Calculated densities of states near the Fermi level: crystals that contain germanium

The densities of states near the Fermi level in the following table are calculated values. They were obtained with PBEsol in CP2K 2026.2 for 8 crystals that contain germanium. The crystal structures were relaxed beforehand with r2SCAN, a different method from the one used for these calculations. You do not need a calculation for the mean atomic mass: it is determined by the formula alone.

```
crystal      structure  mean atomic mass (u)  DOS within 0.2 eV of the Fermi level (states/eV per atom)
Ti2SiGe           Pmmm                 49.11                                                       0.60
Co2Ni2SiGe3         Pm                 60.15                                                       0.35
NiRuGe4           R-3m                 75.05                                                       0.48
HfNb3Si2Ge2         Pm                 82.33                                                       0.56
TaNbGe4           F222                 94.06                                                       0.35
HfGe2             Cmcm                107.92                                                       0.27
PtGe             P-3m1                133.86                                                       0.37
GePb             P-3m1                139.91                                                       0.16
```

The density of states near the Fermi level ranges from 0.16 states/eV per atom for GePb to 0.60 states/eV per atom for Ti2SiGe. In most cases, the crystals whose density of states near the Fermi level is higher are those whose mean atomic mass is lower.

Not every pair fits. Take HfNb3Si2Ge2 (density of states near the Fermi level 0.56 states/eV per atom, mean atomic mass 82.33 u) and Co2Ni2SiGe3 (density of states near the Fermi level 0.35 states/eV per atom, mean atomic mass 60.15 u): HfNb3Si2Ge2 has the higher density of states near the Fermi level, yet its mean atomic mass is higher. Averaged over the 3 crystals that contain silicon, the density of states near the Fermi level comes to 0.50 states/eV per atom. The other crystals average 0.33 states/eV per atom.